### Computed bulk modulus and shear modulus of selected crystals of space group P4/mmm

Below are the bulk modulus and shear modulus of 10 crystals of space group P4/mmm. The values are results of PET-MAD-S 1.6 calculations carried out with UPET. The mean atomic mass is not a result of the calculations. It follows directly from the chemical formula.

| crystal | mean atomic mass (u) | bulk modulus (GPa) | shear modulus (GPa) |
|---|---|---|---|
| AgPd | 107.1 | 123.04 | 40.7 |
| Y2Sc5GaN8 | 36.5 | 178.60 | 136.3 |
| Sn3PbSeS3 | 92.3 | 53.57 | 27.7 |
| SrCaPI | 71.4 | 41.19 | 28.2 |
| WMoS6 | 59.0 | 111.47 | 33.6 |
| Ti3NbN4 | 36.6 | 264.39 | 128.4 |
| GaAlAs2 | 61.6 | 84.38 | 41.5 |
| Cs2SnPbI6 | 135.3 | 15.52 | 7.5 |
| CsSnBrCl2 | 80.5 | 23.62 | 9.9 |
| Li3TlTeSe2 | 73.0 | 33.33 | 17.7 |

The highest bulk modulus in the table is that of Ti3NbN4, 264.39 GPa, and the lowest is that of Cs2SnPbI6, 15.52 GPa. Crystals with a higher bulk modulus mostly also have a higher shear modulus. One exception is AgPd. Its bulk modulus is higher than that of GaAlAs2 (123.04 GPa against 84.38 GPa), but its shear modulus, 40.7 GPa, is lower than that of GaAlAs2, 41.5 GPa. For the 3 crystals that contain tin, the mean bulk modulus is 30.90 GPa. The rest have a mean of 119.49 GPa. Whether all of these crystals can actually be made is not shown by such calculations. Several exist only on paper.